Point defects in crystals that contain arsenic: defect formation energy and outward shift of the neighbours

Here 8 point defects in crystals that contain arsenic are compared by their defect formation energy and outward shift of the neighbours, each value calculated with PBE as implemented in GPAW.

| crystal | crystal structure | defect | defect formation energy (eV) | mean outward shift of neighbours (Å) |
|---|---|---|---|---|
| Al4AsP3 | R3m | Al-on-P antisite (site 1 of 3), cell of 32 atoms | 3.915 | 0.2 |
| Sr2TlAsI2 | P-6m2 | As-on-Tl antisite, +0.75% biaxial strain in the (0001) plane, cell of 24 atoms | 2.474 | 0.1 |
| Al2GaAs2P | P3m1 | As-on-Ga antisite, cell of 24 atoms | 1.925 | 0.1 |
| Al8As5P3 | Cm | Al vacancy (site 5 of 8), cell of 31 atoms | 4.537 | 0.0 |
| GaAs | zinc blende | Ga-on-As antisite, cell of 54 atoms | 2.557 | 0.0 |
| GaInAs2 | P3m1 | As vacancy (next to 4 In), cell of 31 atoms | 2.084 | -0.1 |
| AlInAs2 | P-4m2 | As vacancy, cell of 31 atoms | 3.086 | -0.1 |
| Al3As2P | C222 | As vacancy (site 2 of 3), cell of 23 atoms | 3.872 | -0.2 |

No clear connection between outward shift of the neighbours and defect formation energy can be read from these values. Reading down the column, the Al-on-P antisite in Al4AsP3 has the largest outward shift of the neighbours, 0.2 Å, and the As vacancy in Al3As2P the smallest, -0.2 Å. All defects here are neutral. Their energies refer to atoms exchanged with the pure elements.